Crystals that contain scandium: calculated band gaps

Using FLEUR MaX-R8.1 at the PBE level, we have calculated the band gaps of 13 crystals that contain scandium. The results are collected in the table below. The mean atomic mass requires no calculation, as it is fixed by the chemical formula.

```
crystal	structure	mean atomic mass (u)	band gap (eV)
ScTaB4	Pmmm	44.86	0.000
Lu2Sc3N5	Immm	55.48	0.000
ScMn6Sn6	P6/mmm	83.60	0.000
La2ScAl3O9	Cmmm	36.51	2.201
LaScO3	P6_3/mmc	46.37	3.268
Sc3SnB	Pm-3m	52.88	0.000
ScCuSeO	Pmm2	50.87	0.201
Mg2ScTaS6	Fm-3m	46.69	0.000
ScCd3Ag4	Im-3m	101.71	0.000
ScGa2InO6	R3	39.52	2.577
Sc3AlN4	Pm-3m	27.23	0.441
Sc2InN3	P-3m1	41.13	1.045
KScTi2O6	P4/mmm	27.58	1.387
```

For LaScO3 and Mg2ScTaS6, the mean atomic mass differs only slightly (46.37 u versus 46.69 u), while the band gap differs clearly (3.268 eV versus 0.000 eV). On the whole, the data show an inverse tendency, with a smaller band gap mostly found alongside a higher mean atomic mass.

Comparing LaScO3 with Sc3AlN4 illustrates a departure from the trend. With a mean atomic mass of 46.37 u against 27.23 u, LaScO3 might be expected to follow the pattern, yet its band gap of 3.268 eV is larger than the 0.441 eV found for Sc3AlN4. The mean band gap is 1.927 eV for the 5 crystals that contain oxygen and 0.186 eV for all others.